Band gap and ionisation energy calculated for sheets that contain sulfur

The following table summarizes the band gap and ionisation energy of 6 sheets that contain sulfur, as calculated with VASP 6.6.1 at the rev-vdW-DF2 level. Prior to these calculations, all structures were relaxed at the r2SCAN+D3(BJ) level.

```
crystal,form,band gap (eV),ionisation energy (eV)
HfSn3S8,2 layers,0.8,6.8
HfPtS4,2 layers,0.9,6.3
ZrHfS4,3 layers,1.1,6.6
GeSn3S8,single layer,1.2,6.8
ZrHfTiS6,2 layers,0.7,6.4
In2SeS,2 layers,1.1,5.9
```

For the crystals in the table, the ionisation energy gives no clear indication of the band gap.